**Volume per atom and density of crystals that contain niobium from calculation**

The table lists 9 crystals that contain niobium with their volume per atom and density, calculated with MACE-MPA-0 in MACE. The formula alone fixes the mean atomic mass, so this column is not a calculated result.

| crystal | structure | volume per atom (Å³) | mean atomic mass (u) | density (g/cm³) |
|---|---|---|---|---|
| TaNbS5 | P2/m | 26.51 | 62 | 3.89 |
| Ta2NbVO10 | Amm2 | 16.98 | 48 | 4.65 |
| K3Ta2NbB2O12 | Amm2 | 13.58 | 39 | 4.80 |
| Li2TaNbO6 | C2/m | 12.60 | 38 | 5.06 |
| TiNbC | R3m | 13.73 | 51 | 6.16 |
| EuNbO3 | cubic perovskite | 13.61 | 59 | 7.15 |
| Zr4NbN5 | R-3m | 11.98 | 53 | 7.32 |
| NbIr2RuO8 | Imm2 | 11.38 | 59 | 8.59 |
| NbRu4MoC6 | P-6m2 | 10.06 | 55 | 9.15 |

Comparing any two crystals, the one with the larger volume per atom usually has the lower density. The tendency does not hold for TiNbC and K3Ta2NbB2O12. Although TiNbC has the larger volume per atom, 13.73 Å³ compared with 13.58 Å³, its density of 6.16 g/cm³ is higher than the 4.80 g/cm³ of K3Ta2NbB2O12. Although TiNbC has the larger volume per atom, it is the denser of the two. The reason is its heavier atoms: their mean mass is 51 u, against 39 u for K3Ta2NbB2O12. Density is mean atomic mass over volume per atom, so the mass difference outweighs the volume difference. A second case of this kind involves EuNbO3 and Li2TaNbO6. Here EuNbO3 has the larger volume per atom (13.61 Å³ versus 12.60 Å³), and still the density of EuNbO3, 7.15 g/cm³, is higher than that of Li2TaNbO6, 5.06 g/cm³. Heavier atoms make EuNbO3 denser than Li2TaNbO6. The mean atomic mass is 59 u for EuNbO3 and 38 u for Li2TaNbO6, and this more than offsets the larger volume per atom of EuNbO3. TaNbS5 has the largest volume per atom in the table, 26.51 Å³, and NbRu4MoC6 the smallest, 10.06 Å³. The volume per atom is 13.58 Å³ for K3Ta2NbB2O12 and 13.61 Å³ for EuNbO3, nearly the same. The density, however, is 4.80 g/cm³ for K3Ta2NbB2O12 and 7.15 g/cm³ for EuNbO3. Not all of these crystals have been made, and calculations like these cannot show whether they can be.